### Crystals that contain silicon, calculated elastic constant C33, elastic constant C12 and transverse speed of sound

The table lists the elastic constant C33, elastic constant C12 and transverse speed of sound of 10 crystals that contain silicon, calculated with MACE-MPA-0 in MACE.

```
crystal       structure  C33 (GPa)  C12 (GPa)  transverse speed of sound (km/s)
ZnPt5Si          P4/mmm      274.8        175                              2.00
Ni5Ru2Si2Ge2       P3m1      220.5        180                              2.19
ZrTaSiC             R3m      120.8        115                              2.39
TaCoSi2Ge2          R3m      269.9        113                              2.66
VMoSiC             P3m1      260.8        129                              3.37
LaNbSi2O8         I-4m2      417.4         47                              3.41
Co2Ni3Si10       I4/mmm      237.9        117                              3.62
Mg4SiGeO8           I-4      148.2         80                              3.62
K2La2Si3O10      I4/mmm      150.6        103                              3.87
NbSi2            P6_222      475.3        105                              4.90
```

Of these crystals, NbSi2 has the highest transverse speed of sound, at 4.90 km/s, and ZnPt5Si the lowest transverse speed of sound, at 2.00 km/s. Elastic constant C12 and transverse speed of sound tend to run opposite ways: a higher elastic constant C12 mostly means a lower transverse speed of sound. NbSi2 is an exception: its elastic constant C12 is higher than that of LaNbSi2O8 (105 GPa against 47 GPa), yet its transverse speed of sound is higher (4.90 km/s against 3.41 km/s). Likewise, the elastic constant C12 of VMoSiC is higher than that of ZrTaSiC (129 GPa against 115 GPa), while its transverse speed of sound is higher (3.37 km/s against 2.39 km/s).